## Values of surface energy and mean nearest-neighbour distance for films that contain silicon

Below are 9 films that contain silicon. Their surface energy and mean nearest-neighbour distance come from calculations with CHGNet 0.3.0+D3(BJ), run in the chgnet package.

```
crystal        crystal structure    film  surface energy (J/m²)  mean nearest-neighbour distance (Å)
MgSiAs2(110)               I-42d   8.4 Å                    0.7                                2.381
SiGeO4(001)              P-42_1m   5.6 Å                    0.8                                1.692
Sc2Si2O7(110)               C2/m  10.1 Å                    0.9                                1.714
RhSi(001)                  P2_13   7.1 Å                    1.3                                2.443
HfSiSe(100)               P4/nmm   7.1 Å                    1.4                                2.589
TiPtSi(010)                 Pnma   5.7 Å                    1.6                                2.452
Si2GeN4(100)              P2_1/m  13.5 Å                    1.8                                1.738
MgSiN2(100)               Pna2_1   5.3 Å                    1.9                                1.766
Si3N4(0001)               P6_3/m   4.4 Å                    2.6                                1.675
```

Of all the crystals here, Si3N4(0001) has the highest surface energy, with 2.6 J/m². The lowest surface energy is found for MgSiAs2(110), with 0.7 J/m². The mean nearest-neighbour distance and the surface energy show no clear relation in this table. Averaged over the 3 crystals that contain nitrogen, the surface energy is 2.1 J/m². Averaged over all other crystals, it is 1.1 J/m². Although Sc2Si2O7(110) and Si2GeN4(100) agree closely in mean nearest-neighbour distance (1.714 Å against 1.738 Å), they differ clearly in surface energy. The values are 0.9 J/m² and 1.8 J/m².